### Calculated Debye temperature, maximum zone-centre phonon frequency without LO shift and Poisson's ratio for crystals of four elements

For 11 crystals of four elements, the Debye temperature, maximum zone-centre phonon frequency without LO shift and Poisson's ratio were calculated with PBE using the unnamed code, and the results are given below.

```
crystal     structure  elastic Debye temperature (K)  max. phonon at Γ, no LO shift (cm⁻¹)  Poisson's ratio
K2TaBiO6       P4/mmm                          502.5                                654.37           0.1838
Na2TaNbO6        P4/m                          619.8                                865.40           0.1861
BaSrGe2O6      P4/mmm                          590.2                                633.12           0.2023
Nb2WCN2          P3m1                          684.0                                688.48           0.2261
Sn3Pb3Te5S       Pmmm                          193.6                                143.34           0.2530
Lu2Si3N4O3    P-42_1m                          548.0                               1044.19           0.2589
SrAl2GaSi       P-3m1                          319.1                                345.82           0.2859
ZrTiN2O            Cc                          595.5                                796.06           0.2998
NbCr2WN2       P4/nmm                          540.9                                566.36           0.3049
NaLaSO         P4/nmm                          297.3                                463.84           0.3062
Zn3Cd3Se5S       P3m1                          219.2                                298.42           0.3305
```

The Debye temperature of Nb2WCN2, 684.0 K, is the highest value in the table, and that of Sn3Pb3Te5S, 193.6 K, is the lowest. As a tendency, the Debye temperature increases with the maximum zone-centre phonon frequency without LO shift, so crystals with a higher maximum zone-centre phonon frequency without LO shift mostly show a higher Debye temperature. An exception is Lu2Si3N4O3, whose maximum zone-centre phonon frequency without LO shift of 1044.19 cm⁻¹ is higher than that of Nb2WCN2 (688.48 cm⁻¹), while its Debye temperature, 548.0 K, is lower than that of Nb2WCN2, 684.0 K. Grouping the crystals shows that the 3 which contain sulfur reach a mean Debye temperature of 236.7 K, against 550.0 K for the others.